Here are 10 crystals that contain silicon with their elastic constant C12 and shear modulus. Every value comes from a PET-OMAD-S calculation in UPET.

| crystal | structure | C12 (GPa) | shear modulus (GPa) |
|---|---|---|---|
| Ba3Si2 | P4_32_12 | 16 | 16.5 |
| SiGe2 | I4_1/amd | 27 | 43.0 |
| BaLaAl2Si2 | P6/mmm | 44 | 30.6 |
| Si7Sn | P3m1 | 55 | 40.1 |
| Si4PbC5 | P3m1 | 98 | 128.9 |
| LaRu3SiSb | P-6m2 | 109 | 68.0 |
| TaSiC2 | R3m | 112 | 88.6 |
| HfTi2SiC4 | P3m1 | 127 | 41.7 |
| Nb3VSiC3 | P3m1 | 136 | 126.3 |
| FeSi | P2_13 | 136 | 128.1 |

Averaged over the 4 crystals that contain carbon, the elastic constant C12 is 118 GPa, against 64 GPa for the rest. Crystals with a higher elastic constant C12 tend to have a higher shear modulus as well, though not in every case. HfTi2SiC4 breaks this: its elastic constant C12 is higher than that of Si4PbC5, 127 GPa against 98 GPa, yet its shear modulus is lower, 41.7 GPa against 128.9 GPa.